## Crystals of two elements: volume per atom and density

This brief covers 7 crystals of two elements. The volume per atom and density in the table come from my RPBE+D4 calculations in GPAW 26.7.0. Mean atomic masses come from the chemical formulas and are not part of the computed results.

\begin{tabular}{lrrr}
\hline
crystal & volume per atom (Å³) & mean atomic mass (u) & density (g/cm³) \\
\hline
WC (WC type) & 10.23 & 97.93 & 15.9 \\
TaN (NiAs type) & 10.74 & 97.48 & 15.1 \\
InTe (rock salt) & 28.06 & 121.21 & 7.2 \\
GaN (wurtzite) & 11.69 & 41.87 & 5.9 \\
ZnO (wurtzite) & 12.15 & 40.69 & 5.6 \\
CsI (CsCl type) & 51.81 & 129.91 & 4.2 \\
ZrS2 (CdI2 type) & 21.65 & 51.78 & 4.0 \\
\hline
\end{tabular}

I find the largest volume per atom for CsI (51.81 Å³) and the smallest for WC (10.23 Å³). The density and the volume per atom tend to move in opposite directions in this table. InTe and ZnO do not fit the tendency. With 7.2 g/cm³ against 5.6 g/cm³, InTe has the higher density, while its volume per atom of 28.06 Å³ is larger than the 12.15 Å³ of ZnO. Density follows from mean atomic mass divided by volume per atom. For InTe the mass, 121.21 u, exceeds that of ZnO, 40.69 u, by more than its volume per atom exceeds that of ZnO, so InTe ends up the denser crystal.